Using VASP with PBE, effective hole mass, effective electron mass and band gap were computed for 10 crystals that contain tellurium, and these values make up the table below. Structural relaxation was not part of these runs: it had been done before with PBEsol. Mean atomic masses need no calculation of this kind, since they follow from the formula.

| crystal | structure | hole mass (mₑ) | electron mass (mₑ) | band gap (eV) | mean atomic mass (u) |
|---|---|---|---|---|---|
| InTlTeSe | Ima2 | 0.33 | 0.44 | 0.4 | 131.44 |
| Mg2Ag4SiGeTe8 | C2 | 0.18 | 0.09 | 0.4 | 100.10 |
| CdHgSn2Te4 | Cm | 0.25 | 0.20 | 0.4 | 132.60 |
| ZnCd3HgTe5 | Cm | 0.12 | 0.04 | 0.5 | 124.12 |
| ZnCd3Te2Se2 | Pm | 0.18 | 0.07 | 0.5 | 101.97 |
| Zn3HgTe4 | P6_3mc | 0.17 | 0.06 | 0.7 | 113.39 |
| Zn4TeSe2S | Pm | 0.25 | 0.12 | 0.8 | 72.39 |
| MgZn2HgTe4 | I-42m | 0.20 | 0.09 | 1.0 | 108.26 |
| Mg2CdHgTe4 | Cm | 0.25 | 0.11 | 1.0 | 109.00 |
| Na2TeO3 | Pma2 | 1.80 | 0.98 | 2.5 | 36.93 |

The effective electron mass ranges from 0.04 mₑ for ZnCd3HgTe5 up to 0.98 mₑ for Na2TeO3. If the rows are compared pairwise, the one with the larger effective electron mass usually also has the larger effective hole mass. The 5 crystals that contain zinc have a mean effective electron mass of 0.08 mₑ. The others average 0.36 mₑ.